This table holds calculated mean nearest-neighbour distance and formation energy for 9 crystals of space group P6_3/m. The method was SevenNet-0, and the program was SevenNet 0.13.0.

| crystal | mean nearest-neighbour distance (Å) | formation energy (eV/atom) |
|---|---|---|
| Sr3CrN3 | 2.15 | -0.90 |
| SiAs2O7 | 1.72 | -1.56 |
| Ga3NO3 | 1.87 | -1.43 |
| Si3N4 | 1.74 | -1.15 |
| Ge3N4 | 1.85 | -0.12 |
| Nb3S4 | 2.49 | -1.10 |
| Sn3N4 | 2.06 | 0.24 |
| Ge3As4 | 2.53 | 0.14 |
| SiSb2O7 | 1.83 | -1.53 |

Of all entries, Sn3N4 shows the highest formation energy, 0.24 eV/atom. At the other end is SiAs2O7, with -1.56 eV/atom. A higher formation energy usually goes with a larger mean nearest-neighbour distance in this table. Ge3N4 goes against this. Its formation energy is higher than that of Nb3S4 (-0.12 eV/atom against -1.10 eV/atom). Yet its mean nearest-neighbour distance is smaller (1.85 Å against 2.49 Å). Only one element is swapped, moving down its group. The formation energy goes up step by step: Si3N4 -1.15 eV/atom, Ge3N4 -0.12 eV/atom, Sn3N4 0.24 eV/atom.